In this exercise we examine 7 point defects in crystals that contain oxygen. The table reports their distance to the site's neighbours and maximum atomic spin moment, each calculated with PBE as implemented in Quantum ESPRESSO 7.5.

| crystal | crystal structure | defect | mean distance to neighbours (Å) | max. spin moment of an atom (μB) |
|---|---|---|---|---|
| GaBO3 | R-3c | 4.17% N | 1.4631 | 0.43 |
| RuCl2O | – | 11.1% Fe, sheet | 1.7881 | 2.78 |
| Nb2O5 | C2/c | N-doped, cell of 28 atoms | 1.9088 | 0.53 |
| VCrO3 | R32 | Pt-doped, cell of 40 atoms | 2.1574 | 2.22 |
| Li5TaO5 | C2/m | 10% F | 2.1994 | 0.19 |
| ZrHfO4 | P-4m2 | 6.25% F | 2.2014 | 0.17 |
| Ba2LiOsO6 | Fm-3m | 12.5% Sr | 2.8452 | 0.01 |

The distance to the site's neighbours ranges from 1.4631 Å for GaBO3 with 4.17% N to 2.8452 Å for Ba2LiOsO6 with 12.5% Sr. The maximum atomic spin moment and the distance to the site's neighbours tend to move in opposite directions: where the maximum atomic spin moment is larger, the distance to the site's neighbours is mostly smaller. One exception is Pt-doped VCrO3. Its maximum atomic spin moment of 2.22 μB exceeds the 0.43 μB of GaBO3 with 4.17% N, while its distance to the site's neighbours, at 2.1574 Å, is larger than that of GaBO3 with 4.17% N, at 1.4631 Å.